### Crystals that contain aluminium: minimum direct gaps

Here are calculated values for 7 crystals that contain aluminium, covering minimum direct gaps, obtained with revPBE using SIESTA. The geometries used here come from an earlier relaxation with r2SCAN. The mean atomic mass column comes straight from the chemical formula rather than from the calculations.

| crystal | mean atomic mass (u) | minimum direct gap (eV) |
|---|---|---|
| InAlSb2 (P3m1) | 96.3 | 0.51 |
| Sc5AlInN7 (Cm) | 33.2 | 1.15 |
| AlAs (wurtzite) | 51.0 | 1.95 |
| BaHfAl2O6 (P4/mmm) | 46.6 | 2.58 |
| Al3GaCd2S8 (C2) | 45.1 | 2.79 |
| NbAlO4 (Pbcn) | 30.6 | 2.80 |
| AlNO4 (P3_121) | 17.5 | 5.83 |

- Looking at the minimum direct gap, the extremes are AlNO4 at 5.83 eV and InAlSb2 at 0.51 eV.
- As a rough rule in this table, the mean atomic mass is lower for crystals whose minimum direct gap is larger, although not every pair follows it.
- One pair that goes against the trend is BaHfAl2O6 and Sc5AlInN7. The minimum direct gap is 2.58 eV for BaHfAl2O6 and 1.15 eV for Sc5AlInN7, while the mean atomic mass is 46.6 u and 33.2 u, so the mean atomic mass of BaHfAl2O6 is higher despite its larger minimum direct gap.
- Splitting the table, the 3 crystals that contain oxygen come to a mean minimum direct gap of 3.74 eV, and the others to 1.60 eV.